Poisson's ratio, longitudinal speed of sound and elastic constant C12 for a set of crystals of space group R3m that contain tellurium

We calculated Poisson's ratio, longitudinal speed of sound and elastic constant C12 for 12 crystals of space group R3m that contain tellurium. The method was Stillinger-Weber, and the program was LAMMPS.

| crystal | Poisson's ratio | longitudinal speed of sound (km/s) | C12 (GPa) |
|---|---|---|---|
| Cd8Te3Se4S | 0.2733 | 3.8 | 31.6 |
| ZnCd4Te3S2 | 0.2864 | 3.9 | 31.9 |
| ZnCd4Te3Se2 | 0.2891 | 3.8 | 33.0 |
| ZnCd4Te4Se | 0.3002 | 3.6 | 33.4 |
| Zn3Cd2Te2Se3 | 0.3075 | 4.1 | 44.1 |
| Cd4HgTe5 | 0.3081 | 3.3 | 30.2 |
| Zn3Cd2Te5 | 0.3169 | 3.6 | 37.9 |
| Cd3Hg2Te5 | 0.3183 | 3.1 | 30.9 |
| Zn5Cd2Te7 | 0.3191 | 3.7 | 38.3 |
| Zn4Te3Se | 0.3226 | 4.2 | 49.4 |
| Zn5Te4S | 0.3290 | 4.4 | 57.0 |
| Zn4CdTeS4 | 0.3293 | 5.6 | 80.2 |

On the whole, the elastic constant C12 follows the Poisson's ratio upward. The tendency does not hold for Cd3Hg2Te5 and ZnCd4Te4Se. Cd3Hg2Te5 has a higher Poisson's ratio (0.3183 vs. 0.3002). Its elastic constant C12 is nonetheless lower (30.9 GPa vs. 33.4 GPa). The highest Poisson's ratio belongs to Zn4CdTeS4. The lowest belongs to Cd8Te3Se4S.